# Survey of crystals of space group P4mm with respect to band gap, density and lattice parameter a

The table below lists the band gap, density and lattice parameter a of 10 crystals of space group P4mm, calculated with SCAN in GPAW. Mean atomic masses are included for reference. They follow from the formula and are not outputs of the calculations.

| crystal | band gap (eV) | density (g/cm³) | mean atomic mass (u) | a (Å) |
|---|---|---|---|---|
| Ti2CuAg | 0.0 | 7.2 | 66.8 | 3.18 |
| Ti2CuPt | 0.0 | 9.9 | 88.6 | 3.20 |
| Ti2CuAu | 0.0 | 9.6 | 89.1 | 3.22 |
| Hf2Si2SeS | 0.0 | 8.4 | 87.4 | 3.53 |
| CsNbO3 | 2.2 | 5.1 | 54.8 | 3.82 |
| PbTiO3 | 2.1 | 7.7 | 60.6 | 3.85 |
| SrTiO3 | 2.3 | 5.1 | 36.7 | 3.91 |
| BaTiO3 | 2.2 | 5.9 | 46.6 | 3.98 |
| YMg2AsC | 0.0 | 4.0 | 44.9 | 4.22 |
| CaZrIn3Sn3 | 0.0 | 7.1 | 104.0 | 4.50 |

At the two ends of the range in lattice parameter a are Ti2CuAg, with 3.18 Å, and CaZrIn3Sn3, with 4.50 Å. Crystals with a higher density tend to have a smaller lattice parameter a, although the relation is not strict.

Not every pair follows the trend, however. CaZrIn3Sn3 has a higher density than CsNbO3, with 7.1 g/cm³ compared with 5.1 g/cm³, but its lattice parameter a of 4.50 Å is larger than the 3.82 Å of CsNbO3. Averaged over the 3 crystals that contain copper, the lattice parameter a is 3.20 Å. For the others, the average is 3.97 Å.